Calculated density of states near the Fermi level and lattice parameter a of crystals of space group P4/mmm that contain hydrogen

Listed below are 8 crystals of space group P4/mmm that contain hydrogen together with their density of states near the Fermi level and lattice parameter a. These quantities were computed at the r2SCAN level, and GPAW was used for all calculations.

```
crystal   DOS within 0.2 eV of the Fermi level (states/eV per atom)   a (Å)
ZnAuH2                                                          0.1  3.1144
ZnAgH2                                                          0.2  3.3042
LiCuH2                                                          0.1  3.3866
LiZnH2                                                          0.1  3.5753
LiMgH2                                                          0.2  3.7304
InH2F                                                           0.1  3.7524
LiCdH2                                                          0.2  3.9167
K2SnPbH6                                                        0.1  4.4166
```

The smallest lattice parameter a is obtained for ZnAuH2, with 3.1144 Å, and the largest for K2SnPbH6, with 4.4166 Å. No consistent trend linking the lattice parameter a to the density of states near the Fermi level can be identified from the values listed.